Results for crystals that contain hafnium: band gaps

Below are the band gaps of 8 crystals that contain hafnium. They were calculated, not measured. The method was HSE03, and the program was VASP. The crystal structures had been relaxed with r2SCAN before these calculations. The mean atomic mass is not a result of the calculations. It follows from the formula.

| crystal | structure | mean atomic mass (u) | band gap (eV) |
|---|---|---|---|
| ZrHfSn2S8 | C2/m | 64 | 0.978 |
| Hf2SiGeO8 | Imm2 | 49 | 4.019 |
| HfTiO4 | P2_1/m | 48 | 4.203 |
| HfGeN2O | Cc | 59 | 4.563 |
| Sr2HfO4 | I4/mmm | 60 | 4.965 |
| HfO2 | fluorite | 70 | 5.106 |
| ZrHf2GeO8 | C222 | 54 | 5.432 |
| Sc2HfGeO7 | Cm | 41 | 5.992 |

The band gap and the mean atomic mass show no clear relation in this table.